This table covers 10 sodium-doped crystals that contain oxygen. Listed are maximum atomic spin moment, distance to the site's neighbours, maximum gap near the Fermi level and change in volume per atom, calculated at the r2SCAN level with the unnamed code.

```
crystal    crystal structure                      defect  max. spin moment of an atom (μB)  mean distance to neighbours (Å)  max. gap near the Fermi level (eV)  change in volume (%)
MgGeO3                   R-3  Na-doped, cell of 40 atoms                             0.111                             2.23                                 4.7                 1.605
MgO2                    Pa-3  Na-doped, cell of 48 atoms                             0.061                             2.26                                 4.5                 1.564
Sr3V2O8                 R-3m  Na-doped, cell of 26 atoms                             0.162                             2.73                                 3.7                -0.610
Ba4Zr3O10             I4/mmm  Na-doped, cell of 34 atoms                             0.106                             2.92                                 3.7                -0.673
CaO2                    C2/c  Na-doped, cell of 54 atoms                             0.099                             2.45                                 3.5                 0.049
SrO2                    Cmcm  Na-doped, cell of 48 atoms                             0.179                             2.55                                 2.9                -0.655
SiO2                  P3_221  Na-doped, cell of 27 atoms                             0.404                             2.25                                 2.4                 7.534
GeO2                P4_2/mnm  Na-doped, cell of 48 atoms                             0.416                             2.10                                 2.1                 2.518
InGaZnO4                 R3m  Na-doped, cell of 49 atoms                             0.183                             2.36                                 2.0                 0.111
BiFeO3                   R3c  Na-doped, cell of 40 atoms                             3.882                             2.23                                 0.7                 0.634
```

Maximum atomic spin moment and maximum gap near the Fermi level tend to move in opposite directions: where maximum atomic spin moment is larger, maximum gap near the Fermi level is usually smaller. An exception: Na-doped MgGeO3 has a maximum atomic spin moment of 0.111 μB against 0.099 μB for Na-doped CaO2, so the larger value, but a maximum gap near the Fermi level of 4.7 eV against 3.5 eV, which is larger. The largest maximum atomic spin moment in the table belongs to Na-doped BiFeO3 at 3.882 μB, the smallest to Na-doped MgO2 at 0.061 μB.